Calculated maximum shift of a host atom, outward shift of the neighbours and density of states near the Fermi level of point defects in crystals that contain carbon

The entries of the following table give the maximum shift of a host atom, outward shift of the neighbours and density of states near the Fermi level of 11 point defects in crystals that contain carbon, as computed with PBE in VASP.

| crystal | crystal structure | defect | max. shift of a host atom (Å) | mean outward shift of neighbours (Å) | DOS within 0.4 eV of the Fermi level (states/eV per atom) |
|---|---|---|---|---|---|
| Si2GeC | R3m | Ge-on-C antisite, cell of 28 atoms | 0.43 | 0.3 | 0.09 |
| Si3C2 | R-3m | C vacancy (site 2 of 2), cell of 39 atoms | 0.19 | 0.0 | 0.21 |
| TaSi3C4 | P3m1 | C-on-Si antisite (site 1 of 3), cell of 32 atoms | 0.23 | −0.2 | 0.23 |
| ZrTa2C3 | Pmmn | Zr vacancy, cell of 23 atoms | 0.13 | 0.1 | 0.28 |
| Ta2Nb2CN3 | P3m1 | Ta vacancy (next to 3 C and 3 N), cell of 31 atoms | 0.14 | 0.1 | 0.29 |
| ZrTa5C6 | P-3m1 | C vacancy (site 2 of 3), cell of 35 atoms | 0.12 | 0.1 | 0.30 |
| Hf2TiCN2 | P3m1 | N vacancy (site 4 of 4), cell of 35 atoms | 0.05 | 0.0 | 0.30 |
| TaC | I4/mmm | C vacancy, −1.6% biaxial strain in the (001) plane, cell of 31 atoms | 0.04 | 0.0 | 0.32 |
| Ti3CN2 | P-3m1 | N-on-C antisite, cell of 24 atoms | 0.01 | 0.0 | 0.40 |
| ScTaInC | P-6m2 | C vacancy, cell of 31 atoms | 0.05 | 0.0 | 0.45 |
| Cr2W2CN | P4mm | C-on-N antisite, cell of 24 atoms | 0.05 | 0.0 | 0.47 |

The two ends of the range in density of states near the Fermi level are marked by the C-on-N antisite in Cr2W2CN, with 0.47 states/eV per atom, and by the Ge-on-C antisite in Si2GeC, with 0.09 states/eV per atom. Sorting the crystals by density of states near the Fermi level reveals a general tendency for the maximum shift of a host atom to be smaller where the density of states near the Fermi level is higher. A counterexample is provided by the C vacancy in ScTaInC, whose density of states near the Fermi level of 0.45 states/eV per atom is higher than the 0.32 states/eV per atom of the C vacancy in TaC, while its maximum shift of a host atom of 0.05 Å is larger than that of the C vacancy in TaC, which is 0.04 Å. The same kind of departure appears for the C-on-N antisite in Cr2W2CN and the N-on-C antisite in Ti3CN2. The density of states near the Fermi level is higher for the C-on-N antisite in Cr2W2CN than for the N-on-C antisite in Ti3CN2 (0.47 states/eV per atom and 0.40 states/eV per atom), and yet the maximum shift of a host atom of the C-on-N antisite in Cr2W2CN is larger (0.05 Å, compared with 0.01 Å). The 3 crystals that contain silicon have a mean density of states near the Fermi level of 0.18 states/eV per atom, while the mean for the remaining crystals is 0.35 states/eV per atom.